For 9 films that contain aluminium, the minimum direct gap and ionisation energy were calculated with GPAW at the HSE06@PBE level. The results are given in the table. Prior to these calculations, the structures were relaxed with PBEsol.

```
crystal	crystal structure	film	minimum direct gap (eV)	ionisation energy (eV)
Al2GaSb3(11-20)	–	9 Å, Sb at the surface	1.7	5.051
AlSb(110)	zinc blende	19.6 Å	1.8	5.132
AlIn2As3(11-20)	P3m1	6.3 Å	1.3	5.433
Al5InAs3P3(010)	Cm	17.9 Å	2.2	5.702
Al2GaAs2P(100)	Imm2	7.9 Å	2.3	5.735
AlIn3P4(11-20)	P3m1	6.1 Å	1.9	5.968
AlAgO2(11-20)	R-3m	7.2 Å	2.8	6.125
AlP(110)	zinc blende	3.9 Å	3.2	6.543
Al2O3(11-20)	R-3	4.8 Å	5.3	8.341
```

Where the minimum direct gap is larger, the ionisation energy is mostly higher too. A departure from this tendency is seen for Al2GaSb3(11-20) and AlIn2As3(11-20). Although the minimum direct gap of Al2GaSb3(11-20) (1.7 eV) is larger than that of AlIn2As3(11-20) (1.3 eV), its ionisation energy is lower, at 5.051 eV against 5.433 eV. Among the crystals listed, the ionisation energy is highest for Al2O3(11-20), at 8.341 eV, and lowest for Al2GaSb3(11-20), at 5.051 eV.